**Point defects in crystals that contain antimony and their defect formation energy, maximum shift of a host atom and outward shift of the neighbours**

So what we're looking at is defect formation energy, maximum shift of a host atom and outward shift of the neighbours for 7 point defects in crystals that contain antimony, all calculated with PBEsol in VASP 6.6.1.

| crystal | crystal structure | defect | defect formation energy (eV) | max. shift of a host atom (Å) | mean outward shift of neighbours (Å) |
|---|---|---|---|---|---|
| Ga2InSb2As | P3m1 | As-on-Sb antisite (next to 4 Ga), cell of 24 atoms | -0.2 | 0.12 | -0.122 |
| InAuSb2 | P3m1 | Sb-on-In antisite, cell of 36 atoms | -0.2 | 0.11 | 0.043 |
| BiSbTe2Se | Cm | Sb-on-Bi antisite (next to 2 Se and 4 Te), cell of 30 atoms | 0.2 | 0.10 | -0.059 |
| Ga3In2Sb2As3 | R3m | Sb-on-In antisite (next to 1 As and 3 Sb), cell of 30 atoms | 1.3 | 0.29 | 0.094 |
| ZnSiSbAs | R3m | Si-on-As antisite, cell of 28 atoms | 1.3 | 0.07 | -0.056 |
| Al3GaSb2As2 | Amm2 | As-on-Al antisite (site 2 of 2), cell of 32 atoms | 1.6 | 0.16 | 0.104 |
| Al4Sb3P | P-42m | P-on-Al antisite, −1% biaxial strain in the (001) plane, cell of 32 atoms | 1.7 | 0.22 | 0.051 |

Among these crystals, the As-on-Al antisite in Al3GaSb2As2 has the largest outward shift of the neighbours, 0.104 Å, while the As-on-Sb antisite in Ga2InSb2As has the smallest, -0.122 Å. There's a tendency here. Where the defect formation energy is higher, the outward shift of the neighbours is usually larger as well. Against the trend, the Sb-on-Bi antisite in BiSbTe2Se has a higher defect formation energy than the Sb-on-In antisite in InAuSb2, 0.2 eV against -0.2 eV, and an outward shift of the neighbours that is smaller, -0.059 Å against 0.043 Å.